**Calculated bulk modulus, volume per atom and Poisson's ratio for crystals of space group P2_1/c that contain oxygen**

We calculated the bulk modulus, volume per atom and Poisson's ratio of 6 crystals of space group P2_1/c that contain oxygen with MACE-MPA-0+D3(BJ), using MACE. The table shows the results.

\begin{tabular}{lrrr}
\hline
crystal & bulk modulus (GPa) & volume per atom (Å³) & Poisson's ratio \\
\hline
Sr2TaBiO6 & 117.55 & 14.808 & 0.319 \\
ScTaPb2O6 & 161.82 & 13.512 & 0.322 \\
TeSeO6 & 120.57 & 11.154 & 0.209 \\
CaBeO4 & 117.84 & 9.645 & 0.318 \\
BaCaO4 & 88.85 & 15.393 & 0.349 \\
ZrGeO4 & 191.49 & 11.244 & 0.283 \\
\hline
\end{tabular}

As a tendency, the volume per atom increases with the Poisson's ratio, so crystals with a higher Poisson's ratio mostly show a larger volume per atom. The tendency does not hold for ScTaPb2O6 and Sr2TaBiO6. Although the Poisson's ratio of ScTaPb2O6 is higher (0.322 against 0.319), its volume per atom is smaller (13.512 Å³ against 14.808 Å³). A similar Poisson's ratio does not mean a similar volume per atom here: Sr2TaBiO6 and CaBeO4 have 0.319 and 0.318, but 14.808 Å³ and 9.645 Å³.